The table below lists the change in volume per atom and distance to the site's neighbours of 12 point defects in crystals that contain selenium, all calculated with LDA in CP2K.

```
crystal      crystal structure                                           defect  change in volume (%)  mean distance to neighbours (Å)
Mo2Te3Se                  Pmm2                        P-doped, cell of 24 atoms                  −2.2                           2.3609
Ga4In4Se7S                P3m1                                         8.33% Zn                  −1.3                           2.4116
Cd3Te2Se                  P3m1                        P-doped, cell of 36 atoms                  −0.9                           2.4962
Cd2TeSe                    R3m                       As-doped, cell of 28 atoms                  −0.4                           2.5520
TiSnSeS3                  P3m1                                         16.7% As                  −0.2                           2.5799
ZrTeSe                   P-6m2                       As-doped, cell of 24 atoms                   2.5                           2.6050
ZnIn2Se4                   I-4                       Hg-doped, cell of 35 atoms                  −0.6                           2.6253
Sb2Te2Se                  R-3m  7.14% P, +2% biaxial strain in the (0001) plane                  −1.3                           2.6526
BiSb3Te5Se                 R3m                       As-doped, cell of 30 atoms                  −2.0                           2.7417
CdHgTeSe                   R3m                       In-doped, cell of 28 atoms                   1.1                           2.7434
Sn4Te3Se                  C2/m                                         12.5% Al                  −3.0                           2.8775
GeBi2Te2Se2                R3m                       As-doped, cell of 28 atoms                  −1.2                           2.9770
```

Knowing the distance to the site's neighbours of a crystal in this table does not say much about its change in volume per atom.